Calculated lattice parameter a and maximum atomic spin moment of crystals of space group P-31m

Listed: lattice parameter a and maximum atomic spin moment of 9 crystals of space group P-31m, computed with PBE+U in VASP.

| crystal | a (Å) | max. spin moment of an atom (μB) |
|---|---|---|
| K2Mn2Si2O7 | 5.28 | 4.63 |
| Rb2Mn2Ge2O7 | 5.47 | 4.63 |
| Cs2Mn2Ge2O7 | 5.60 | 4.63 |
| K2Mn2Ge2O7 | 5.41 | 4.62 |
| Na2Mn2Ge2O7 | 5.32 | 4.61 |
| Rb2V4O7 | 5.37 | 1.94 |
| Cs2Ni2Ge2O7 | 5.45 | 1.81 |
| Rb2Ni2Si2O7 | 5.20 | 1.81 |
| V2Ag5O6 | 5.49 | 1.06 |

In this table, the lattice parameter a does not follow the maximum atomic spin moment in any clear way. A mean lattice parameter a of 5.45 Å is found for the 5 crystals that contain germanium, against 5.33 Å for the rest.